The table lists the density of states near the Fermi level and work function of 12 films with (001) faces, calculated with r2SCAN+SOC in the unnamed plane-wave code. The geometries used here came from an earlier relaxation with r2SCAN.

<table>
<tr><th>crystal</th><th>crystal structure</th><th>film</th><th>DOS within 0.2 eV of the Fermi level (states/eV per atom)</th><th>work function (eV)</th></tr>
<tr><td>V4W3(001)</td><td>I4/mmm</td><td>10.6 Å</td><td>1.091</td><td>4.2</td></tr>
<tr><td>PaC2(001)</td><td>I4/mmm</td><td>15.2 Å</td><td>0.916</td><td>4.4</td></tr>
<tr><td>Nb4O5(001)</td><td>P4_2/nmc</td><td>7.2 Å</td><td>0.247</td><td>4.1</td></tr>
<tr><td>Hf3CN2(001)</td><td>Immm</td><td>19.3 Å</td><td>0.310</td><td>2.7</td></tr>
<tr><td>V4Pd5(001)</td><td>I4/mmm</td><td>7.4 Å</td><td>0.870</td><td>4.3</td></tr>
<tr><td>BaPt4Si4(001)</td><td>I4/m</td><td>6.9 Å</td><td>0.420</td><td>4.1</td></tr>
<tr><td>ThRu2B2(001)</td><td>Fddd</td><td>10.0 Å</td><td>0.336</td><td>3.2</td></tr>
<tr><td>NbPt8(001)</td><td>I4/mmm</td><td>3.9 Å</td><td>0.819</td><td>5.5</td></tr>
<tr><td>Y5AuTe4(001)</td><td>I4/m</td><td>9.1 Å</td><td>0.602</td><td>3.1</td></tr>
<tr><td>ThPd(001)</td><td>Pnma</td><td>11.6 Å</td><td>1.007</td><td>3.0</td></tr>
<tr><td>CuPSe(001)</td><td>Pnma</td><td>8.0 Å</td><td>0.554</td><td>5.2</td></tr>
<tr><td>AuSnSb(001)</td><td>P2_13</td><td>10.0 Å</td><td>0.306</td><td>4.5</td></tr>
</table>

We saw no clear link between the work function and the density of states near the Fermi level of these crystals.